For 10 crystals that contain bromine, the table gives the minimum direct gaps as calculated with optB86b-vdW in VASP. The crystal structures had been relaxed with PBEsol beforehand. The mean atomic mass is not a calculated result. It follows from the formula.

```
crystal      structure  mean atomic mass (u)  minimum direct gap (eV)
Tl3Br2Cl         P-6m2                 134.7                    1.819
Cs2SnPbIBr5       Pmmm                 111.8                    0.750
Rb2SrSnIBr5       Pmmm                  90.4                    1.235
Rb4TiPtBr12      P-3m1                  85.8                    1.312
Rb4HfPtBr12      P-3m1                  93.0                    1.437
Rb2CaSnIBr5       Pmmm                  85.6                    1.107
Tl2SnPbIBr5       Pmmm                 126.1                    0.561
Rb4ZrPtBr12      P-3m1                  88.2                    1.430
Cd3Br2Cl2F2       Fmmm                  67.3                    2.207
CsPbBr3           Pnma                 116.0                    2.906
```

The minimum direct gap ranges from 0.561 eV for Tl2SnPbIBr5 to 2.906 eV for CsPbBr3. No clear connection between the mean atomic mass and the minimum direct gap can be seen here.

Averaged over the 4 crystals that contain tin, the minimum direct gap is 0.913 eV. Averaged over the others, it is 1.852 eV. Along Rb4TiPtBr12 1.312 eV, Rb4ZrPtBr12 1.430 eV, Rb4HfPtBr12 1.437 eV, the minimum direct gap grows at each step as one element is replaced by the next in its group.